The table below lists the maximum atomic spin moment and gap between filled and empty levels of 10 point defects in crystals that contain oxygen, calculated with AM05 in Quantum ESPRESSO. These calculations start from structures that had already been relaxed with r2SCAN.

```
crystal    crystal structure                              defect  max. spin moment of an atom (μB)  gap between filled and empty levels (eV)
LaNbO4                I4_1/a                              25% Hf                             0.115                                      0.00
KTaO3       cubic perovskite                             16.7% N                             0.570                                      0.00
HfVO4                 Pmn2_1  V-on-Hf antisite, cell of 24 atoms                             0.908                                      0.00
Li2CrO4                 Cmcm                               25% V                             0.201                                      0.00
BiSbO4                  Cmmm          Cl-doped, cell of 24 atoms                             0.117                                      0.00
LaY2Sc3O9                 Cm          Ca-doped, cell of 30 atoms                             0.416                                      0.02
Na3BiO4                 P2/c          Sn-doped, cell of 32 atoms                             0.393                                      0.04
CaSnO3                   R-3          Bi-doped, cell of 40 atoms                             0.150                                      0.08
NaNO3                   R-3c          Hg-doped, cell of 40 atoms                             0.243                                      0.17
In6WO12                  R-3                             8.33% N                             0.611                                      0.38
```

No clear trend links the gap between filled and empty levels to the maximum atomic spin moment across this set.